# Calculated ionisation energy, band gap and electron affinity of films with (010) faces

The table below lists the ionisation energy, band gap and electron affinity of 6 films with (010) faces, which I calculated with PBE+D4 in CP2K. The crystal structures had been relaxed beforehand with a different method, PBE.

```
crystal	crystal structure	film	ionisation energy (eV)	band gap (eV)	electron affinity (eV)
BiSbO4(010)	Cmmm	11.2 Å	6.088	0.7	5.3
ZnCdHg2S4(010)	Cm	8.2 Å	5.866	1.2	4.6
Al4InAs2P3(010)	Cm	8.0 Å	5.614	1.4	4.2
Al4SbAsP2(010)	Cm	4.1 Å	5.839	2.0	3.8
GaCuAsCl(010)	Cc	3.9 Å	5.521	2.2	3.3
BaS2(010)	C2/c	7.2 Å	3.542	1.1	2.4
```

Broadly, I see ionisation energy and electron affinity rising and falling together here, in the sense that a higher ionisation energy tends to come with a larger electron affinity. I would point to Al4SbAsP2(010) and Al4InAs2P3(010) as a case that goes against this. Although Al4SbAsP2(010) has the higher ionisation energy (5.839 eV, compared with 5.614 eV), its electron affinity (3.8 eV) is smaller than that of Al4InAs2P3(010) (4.2 eV). Of the crystals in the table, BiSbO4(010) has the highest ionisation energy (6.088 eV) and BaS2(010) the lowest (3.542 eV).